Consider the 13 point defects in crystals that contain bromine in the table below, whose distance to the site's neighbours and substitution energy have been obtained from PET-OMat-S calculations run in UPET 0.3.1.

| crystal | crystal structure | defect | mean distance to neighbours (Å) | substitution energy (eV) |
|---|---|---|---|---|
| Zn2PBr | R3m | S-doped, +1% biaxial strain in the (0001) plane, cell of 28 atoms | 2.380 | −0.633 |
| La3GaBr3 | Pm-3m | Cl-doped, cell of 28 atoms | 3.006 | −0.511 |
| Ag3SBr | R3 | Te-doped, cell of 35 atoms | 2.788 | −0.009 |
| Na4PBr | R-3m | S-doped, cell of 24 atoms | 2.972 | 0.568 |
| AuBr | Fddd | S-doped, +2% biaxial strain in the (110) plane, cell of 32 atoms | 2.243 | 0.964 |
| CsTlBrCl | P4mm | Pb-doped, cell of 32 atoms | 2.803 | 0.992 |
| Ti2Br3Cl3 | – | Sn-doped, sheet, cell of 32 atoms | 2.853 | 1.750 |
| SrHBr | P4/nmm | Te-doped, cell of 48 atoms | 3.356 | 1.834 |
| Mg2VBr6 | P-31m | Zn-doped, cell of 27 atoms | 2.667 | 2.059 |
| Ca2CuBr2O2 | – | Te-doped, sheet, cell of 28 atoms | 3.100 | 2.623 |
| CsBr | I4/mmm | S-doped, −1.5% biaxial strain in the (001) plane, cell of 32 atoms | 3.511 | 2.807 |
| Li4BrCl3 | Cmmm | Te-doped, cell of 32 atoms | 2.750 | 3.142 |
| ZrBrN | – | C-doped, sheet, cell of 24 atoms | 2.157 | 3.538 |

No clear connection between the distance to the site's neighbours and the substitution energy can be read from these values. A similar distance to the site's neighbours does not guarantee a similar substitution energy. For Te-doped Ag3SBr and Te-doped Li4BrCl3 the distance to the site's neighbours is 2.788 Å and 2.750 Å, but the substitution energy is −0.009 eV and 3.142 eV. The distance to the site's neighbours ranges from 2.157 Å for C-doped ZrBrN up to 3.511 Å for S-doped CsBr. We treat the defects as neutral and take their energies for atoms exchanged with the pure elements.